Calculated formation energy and effective hole mass of crystals of space group I-4m2

The table lists the formation energy and effective hole mass of 8 crystals of space group I-4m2, calculated with HSE06 in VASP.

```
crystal     formation energy (eV/atom)  hole mass (mₑ)
SiGeSn2O8                       −1.881            3.03
KLiMgTe2                        −1.169            0.68
Sc2AgAsSe2                      −1.147            0.99
KLiCdTe2                        −0.981            0.61
Al2AgAsSe2                      −0.706            0.39
Al3As2P                         −0.664            0.28
In2AgAsSe2                      −0.486            0.16
In3As2P                         −0.351            0.10
```

Effective hole mass and formation energy broadly run against each other in this set, with a larger effective hole mass usually matched by a lower formation energy. Sc2AgAsSe2 and KLiMgTe2 run against this tendency. The effective hole mass of Sc2AgAsSe2 is larger (0.99 mₑ against 0.68 mₑ), yet its formation energy is higher (−1.147 eV/atom against −1.169 eV/atom).

The formation energy ranges from −1.881 eV/atom for SiGeSn2O8 to −0.351 eV/atom for In3As2P. Averaged over the 5 crystals that contain arsenic, the formation energy is −0.671 eV/atom. For the remaining crystals the mean is −1.344 eV/atom.